# Point defects in crystals that contain arsenic: defect formation energy, outward shift of the neighbours and maximum shift of a host atom

This report covers 7 point defects in crystals that contain arsenic. Their defect formation energy, outward shift of the neighbours and maximum shift of a host atom were obtained from PET-MAD-S 1.6 calculations carried out with UPET.

| crystal | crystal structure | defect | defect formation energy (eV) | mean outward shift of neighbours (Å) | max. shift of a host atom (Å) |
|---|---|---|---|---|---|
| Al5Ga2Sb2As5 | R3m | Sb-on-As antisite (site 5 of 5), cell of 42 atoms | 0.7 | 0.1 | 0.1 |
| TaAs2 | C2/m | As vacancy (5-fold site), cell of 35 atoms | 2.9 | 0.1 | 0.2 |
| AlGa3Sb3As | R3m | Ga-on-Al antisite, −1.5% biaxial strain in the (0001) plane, cell of 32 atoms | 0.3 | 0.0 | 0.0 |
| Al5Ga2As7 | C2 | Ga-on-Al antisite (site 3 of 3), cell of 28 atoms | 0.3 | 0.0 | 0.0 |
| Ga3InAsP3 | Cm | Ga vacancy (site 3 of 3), cell of 31 atoms | 4.3 | -0.1 | 0.2 |
| AlIn5As6 | Cm | In vacancy (site 2 of 5), cell of 35 atoms | 3.9 | -0.3 | 0.4 |
| Cd2AsP3 | C2 | P vacancy (next to 2 P), cell of 23 atoms | 1.7 | -0.6 | 0.6 |

The 4 crystals that contain gallium have a mean maximum shift of a host atom of 0.1 Å, the others one of 0.4 Å. Most crystals with a larger maximum shift of a host atom also show a higher defect formation energy, but this holds as a tendency rather than a rule. The tendency does not hold for the P vacancy in Cd2AsP3 and the Ga vacancy in Ga3InAsP3. The maximum shift of a host atom of the P vacancy in Cd2AsP3 is larger, 0.6 Å compared with 0.2 Å, but its defect formation energy, 1.7 eV, is lower than that of the Ga vacancy in Ga3InAsP3, 4.3 eV. All defects here carry no charge. Their energies are given for atoms exchanged with the pure elements.